Below are the densities of states near the Fermi level of 8 crystals of four elements, as calculated using WC in FLEUR. Before these calculations, all structures had been relaxed using PBEsol. The mean atomic mass is derived from the formula, not from the calculations.

```
crystal       structure  DOS within 0.2 eV of the Fermi level (states/eV per atom)  mean atomic mass (u)
Zr2Ti2CrN5         Immm                                                      0.393                  40.0
Zn2Fe3Co3C2        P4mm                                                      0.721                  49.9
LiMgGa2Ge2         P3m1                                                      0.291                  52.7
TiNiRuSi2         I-4m2                                                      0.578                  52.8
MnFeCo3Ni3         R-3m                                                      1.196                  58.0
Ag2PdPbO4         I-4m2                                                      0.435                  74.2
NiCu2Ru3Mo2        C222                                                      0.983                  85.1
Al2Cu2Au3Pd2       P3m1                                                      0.344                 109.4
```

MnFeCo3Ni3 shows the highest density of states near the Fermi level in the table, at 1.196 states/eV per atom, whilst LiMgGa2Ge2 shows the lowest, at 0.291 states/eV per atom. The density of states near the Fermi level and the mean atomic mass do not appear to be related in any consistent way here. For the 3 entries that contain nickel, the mean density of states near the Fermi level is 0.919 states/eV per atom. The remaining entries have a mean of 0.437 states/eV per atom.